Here we look at 10 point defects in crystals that contain zinc. Their change in volume per atom and distance to the site's neighbours, given in the table, come from calculations with r2SCAN carried out in GPAW 26.7.0.

```
crystal,crystal structure,defect,change in volume (%),mean distance to neighbours (Å)
ZnO,rock salt,25% N,-0.4,2.13
ZnAl2S4,I-4,25% Ge,2.6,2.40
ZnTe,zinc blende,"Ge-doped, cell of 32 atoms",-1.3,2.44
MgZn3S4,P3m1,25% As,2.8,2.46
ZnS,P3m1,4.17% Cl,1.7,2.54
ZnCd2S3,P3m1,"As-doped, cell of 24 atoms",0.7,2.58
Zn2TeSe,P3m1,12.5% Al,2.2,2.58
Zn2GaCuS4,I-42m,12.5% Br,5.4,2.62
ZnAu,CsCl type,25% In,4.9,2.81
CdZnS2,P3m1,25% I,16.4,2.93
```

The change in volume per atom is largest for CdZnS2 with 25% I, at 16.4 %, and smallest for Ge-doped ZnTe, at -1.3 %. As a rule, though not without exceptions, a larger distance to the site's neighbours goes together with a larger change in volume per atom in this table. One exception is As-doped ZnCd2S3 compared with ZnAl2S4 with 25% Ge. Its distance to the site's neighbours of 2.58 Å exceeds the 2.40 Å of ZnAl2S4 with 25% Ge, while its change in volume per atom of 0.7 % is smaller than the 2.6 % of ZnAl2S4 with 25% Ge. The same kind of reversal occurs for Zn2TeSe with 12.5% Al relative to MgZn3S4 with 25% As. Here Zn2TeSe with 12.5% Al is the crystal with the larger distance to the site's neighbours, 2.58 Å as opposed to 2.46 Å, while its change in volume per atom turns out to be smaller than that of MgZn3S4 with 25% As (2.2 % against 2.8 %).